The Young's modulus, mean nearest-neighbour distance and elastic constant C44 of 14 crystals with the fluorite structure are given below. These values come from calculations with PBE in VASP.

```
crystal  Young's modulus (GPa)  mean nearest-neighbour distance (Å)  C44 (GPa)
NbH2                     212.4                               1.9728      89.28
LuH2                     154.4                               2.1730      78.99
NiSi2                    128.0                               2.3595      69.55
CaF2                      98.8                               2.3884      29.30
CaH2                      76.8                               2.3516      28.54
SrF2                      82.3                               2.5394      28.42
BaF2                      63.0                               2.7205      23.42
NiAs2                     79.8                               2.5399      23.04
NiCu2                     28.0                               2.3785      14.44
SnO2                     151.4                               2.2293      12.00
LiGa2                     20.8                               2.5929       9.11
MgF2                      91.0                               2.1584       8.04
SrBr2                     26.2                               3.2288       5.32
AuBi2                     18.9                               3.0658       3.19
```

A tendency appears when we sort by the mean nearest-neighbour distance. As the mean nearest-neighbour distance becomes larger, the Young's modulus mostly becomes lower. An example against the trend is CaF2 compared with CaH2. With 2.3884 Å against 2.3516 Å, CaF2 has the larger mean nearest-neighbour distance. Its Young's modulus, however, is higher: 98.8 GPa against 76.8 GPa.

Likewise, NiAs2 does not follow the tendency when set beside NiCu2. Its mean nearest-neighbour distance of 2.5399 Å is larger than the 2.3785 Å of NiCu2. Its Young's modulus of 79.8 GPa is nevertheless higher than the 28.0 GPa of NiCu2. The mean nearest-neighbour distance hardly separates NiSi2 from NiCu2: 2.3595 Å against 2.3785 Å. The Young's modulus separates them clearly: 128.0 GPa against 28.0 GPa.